**Calculated transverse speed of sound and shear modulus for crystals of space group F-43m**

We calculated the transverse speed of sound and shear modulus of 11 crystals of space group F-43m with PBEsol, using the unnamed plane-wave code. The table shows the results.

| crystal | transverse speed of sound (km/s) | shear modulus (GPa) |
|---|---|---|
| BaSrZrTiO6 | 4.16 | 100 |
| SiGeO4 | 4.10 | 40 |
| TiMnRhGe | 3.48 | 108 |
| LiCoIrSi | 3.32 | 119 |
| TiMnIrGe | 3.04 | 108 |
| MgIn4CdO8 | 2.82 | 51 |
| Na4WMoO8 | 2.62 | 30 |
| LiLuRhSb | 2.43 | 58 |
| MgCr4CdSe8 | 2.16 | 25 |
| SiPb6O8 | 1.65 | 21 |
| CdAu5 | 1.22 | 24 |

The transverse speed of sound and the shear modulus tend to rise together: a higher transverse speed of sound usually goes with a higher shear modulus. BaSrZrTiO6 and LiCoIrSi break the pattern. The transverse speed of sound is 4.16 km/s for BaSrZrTiO6 and 3.32 km/s for LiCoIrSi, yet the shear modulus of BaSrZrTiO6, 100 GPa, is lower than the 119 GPa of LiCoIrSi.

These calculations do not show whether all of these crystals can be made, and some of them exist only on paper.